The table below lists the density of states near the Fermi level, change in volume per atom and substitution energy of 10 lead-doped crystals, calculated with r2SCAN in the unnamed plane-wave code.

```
crystal,crystal structure,defect,DOS within 0.4 eV of the Fermi level (states/eV per atom),change in volume (%),substitution energy (eV)
FeCo,CsCl type,"Pb-doped, cell of 32 atoms",0.413,3.1,2.520
Al,I4/mmm,"Pb-doped, cell of 36 atoms",0.362,3.0,1.805
NiSi2,fluorite,"Pb-doped, cell of 48 atoms",0.331,5.4,6.743
Au5Sn,R32,"Pb-doped, cell of 24 atoms",0.257,1.3,0.247
WSi2,I4/mmm,"Pb-doped, cell of 48 atoms",0.242,2.9,8.496
NbN,NiAs type,"Pb-doped, cell of 36 atoms",0.238,2.5,6.561
Al3Pt2,P-3m1,"Pb-doped, cell of 45 atoms",0.173,1.6,2.584
GaInSb2,R3m,"Pb-doped, cell of 32 atoms",0.119,1.3,1.123
Ga2In2AsN3,R3m,"Pb-doped, cell of 32 atoms",0.116,1.5,2.212
Sn,diamond,"Pb-doped, cell of 32 atoms",0.068,0.5,0.278
```

The change in volume per atom ranges from 0.5 % for Pb-doped Sn to 5.4 % for Pb-doped NiSi2. Crystals with a higher density of states near the Fermi level tend to have a larger change in volume per atom as well, although the trend is not strict. An exception is Pb-doped Au5Sn: its density of states near the Fermi level (0.257 states/eV per atom) is higher than that of Pb-doped Al3Pt2 (0.173 states/eV per atom), yet its change in volume per atom (1.3 %) is smaller than that of Pb-doped Al3Pt2 (1.6 %).

All defects considered are neutral. Their energies are given for atoms exchanged with the pure elements.